Computed density and volume per atom for a set of elemental crystals

Below we give the density and volume per atom for 9 elemental crystals, as calculated with PBEsol+D4 in GPAW 26.7.0.

```
crystal,structure,density (g/cm³),volume per atom (Å³)
Cu,I4/mmm,9.41,11.2
V,bcc,6.57,12.9
Rh,fcc,12.78,13.4
Zn,bcc,7.82,13.9
Ag,fcc,11.05,16.2
Au,Pm-3m,16.74,19.5
In,hcp,7.62,25.0
Sn,bcc,7.84,25.1
Te,P3_121,6.92,30.6
```

Across the table, the volume per atom gives no clear indication of the density. The relation between these quantities is simple: density is the mean atomic mass divided by the volume per atom, and a factor of 1.6605 converts u/Å³ to g/cm³. Au has the highest density in the table (16.74 g/cm³), and V has the lowest density (6.57 g/cm³).